### Lattice parameter a and density across crystals of space group Pmmn

Using CP2K 2026.2 with optB88-vdW, we calculated the lattice parameter a and density of 11 crystals of space group Pmmn. The table summarises these values.

| crystal | a (Å) | density (g/cm³) |
|---|---|---|
| Nb2O5 | 3.842 | 4.387 |
| CaCu2O3 | 4.196 | 4.707 |
| ZrTiSi2 | 3.700 | 4.805 |
| RhSBr | 3.601 | 5.293 |
| VWS4 | 3.189 | 5.626 |
| ZrTiC2 | 3.282 | 5.863 |
| ZrTiGe2 | 3.837 | 6.464 |
| HfBrN | 3.569 | 7.145 |
| RuB2 | 2.883 | 7.425 |
| WMoSe4 | 3.350 | 7.642 |
| Hf2CN | 3.246 | 13.182 |

- CaCu2O3 has the largest lattice parameter a of the table, 4.196 Å. At the other end is RuB2, with 2.883 Å.
- There is a general tendency for the density to be lower in crystals whose lattice parameter a is larger.
- Compare HfBrN with VWS4. Although the lattice parameter a of HfBrN (3.569 Å) is larger than that of VWS4 (3.189 Å), the density of HfBrN (7.145 g/cm³) is higher than that of VWS4 (5.626 g/cm³).